## The defect formation energy and maximum shift of a host atom of molybdenum vacancies

For a first look at molybdenum vacancies, the table shows the defect formation energy and maximum shift of a host atom of 11 of them, as calculated with PET-MAD-S 1.6 in UPET.

| crystal | crystal structure | defect | defect formation energy (eV) | max. shift of a host atom (Å) |
|---|---|---|---|---|
| WMoN2 | P3m1 | Mo vacancy (site 1 of 2), cell of 31 atoms | −0.254 | 0.147 |
| Hf2NbMoN4 | P-6m2 | Mo vacancy, cell of 31 atoms | −0.061 | 0.086 |
| WMo3N4 | P-6m2 | Mo vacancy (site 1 of 2), cell of 31 atoms | 0.128 | 0.155 |
| MoP | WC type | Mo vacancy, cell of 35 atoms | 0.357 | 0.058 |
| TiMoN2 | P-3m1 | Mo vacancy, cell of 35 atoms | 0.438 | 0.347 |
| NbMo2CN2 | P3m1 | Mo vacancy (next to 6 N), cell of 23 atoms | 0.755 | 0.104 |
| MoSi2 | P6_222 | Mo vacancy, cell of 26 atoms | 1.627 | 0.073 |
| Mo5As4 | I4/m | Mo vacancy (12-fold site), cell of 26 atoms | 1.714 | 0.137 |
| Rh3Mo | P6_3/mmc | Mo vacancy, cell of 23 atoms | 2.676 | 0.032 |
| HfMoPb2S4 | P-6m2 | Mo vacancy, cell of 31 atoms | 2.943 | 0.622 |
| TiTaMo4 | Amm2 | Mo vacancy (next to 4 Mo, 2 Ta and 2 Ti), cell of 35 atoms | 3.012 | 0.085 |

Of all the crystals in the table, the Mo vacancy in TiTaMo4 has the highest defect formation energy, 3.012 eV, and the Mo vacancy in WMoN2 has the lowest, −0.254 eV. For this set of crystals, there is no clear link between the maximum shift of a host atom and the defect formation energy. The Mo vacancy in Hf2NbMoN4 and the Mo vacancy in TiTaMo4 have nearly the same maximum shift of a host atom (0.086 Å and 0.085 Å), but clearly different values of the defect formation energy: −0.061 eV and 3.012 eV. A quick note on the defects: they are neutral, and the energies refer to atoms exchanged with the pure elements.